### Table of distance to the site's neighbours and change in volume per atom: vanadium-doped crystals

Below are the distance to the site's neighbours and change in volume per atom for 7 vanadium-doped crystals. All values are my own calculations, done with SevenNet-0 in SevenNet.

```
crystal	crystal structure	defect	mean distance to neighbours (Å)	change in volume (%)
WMoO6	P4mm	V-doped, cell of 32 atoms	1.85	-1.160
BaSrZrTiO6	P4_2/m	V-doped, cell of 40 atoms	2.00	-1.664
Ba4Ti2PtO10	Cmce	V-doped, cell of 34 atoms	1.90	-0.628
HfTiPb2O6	Pmm2	V-doped, cell of 40 atoms	1.97	-0.199
ZrN	I4/mmm	V-doped, +3% biaxial strain in the (001) plane, cell of 32 atoms	2.31	-0.760
ZrCr3Al2C2	P3m1	V-doped, cell of 32 atoms	2.00	0.153
Sc2ZnSnO6	R3	V-doped, cell of 40 atoms	1.99	-1.338
```

Of all entries, V-doped ZrN comes out with the largest distance to the site's neighbours (2.31 Å). The smallest distance to the site's neighbours is that of V-doped WMoO6, at 1.85 Å. There is no clear tendency linking change in volume per atom and distance to the site's neighbours among these entries.